# The formation energy, density and lattice parameter a of crystals with the Heusler structure

We consider here 11 crystals with the Heusler structure, whose formation energy, density and lattice parameter a were computed with MACE-MPA-0 in MACE and are listed in the table that follows. Unlike the other columns, the mean atomic mass is fixed by the formula alone and was not calculated.

```
crystal  mean atomic mass (u)  formation energy (eV/atom)  density (g/cm³)  a (Å)
AlIr2W                  148.8                     -0.1621            16.67  6.190
LaTiPt2                 144.2                     -0.6750            11.77  6.880
TiZnPt2                 125.9                     -0.7478            13.67  6.253
CuRh2Sn                  97.0                     -0.3601            10.70  6.222
MnPd2As                  85.7                     -0.2444             9.13  6.293
LiGa2Pt                  85.4                     -0.6341             9.73  6.154
ScAlAg2                  71.9                     -0.3288             6.62  6.610
TiFe2Sn                  69.6                     -0.2463             8.40  6.038
AlCo2Ru                  61.5                     -0.1097             8.16  5.850
ZrFe2C                   53.7                      0.8409             7.86  5.662
CrAlCo2                  49.2                     -0.2451             7.03  5.709
```

- On the whole, crystals with a larger lattice parameter a also have a higher mean atomic mass, though the tendency is not without exceptions.
- Compare ScAlAg2 with AlIr2W. With 6.610 Å against 6.190 Å, ScAlAg2 has a larger lattice parameter a, yet its mean atomic mass of 71.9 u is lower than the 148.8 u of AlIr2W.
- Although the lattice parameter a of AlIr2W, 6.190 Å, is close to that of CuRh2Sn, 6.222 Å, their mean atomic masses differ markedly, at 148.8 u and 97.0 u.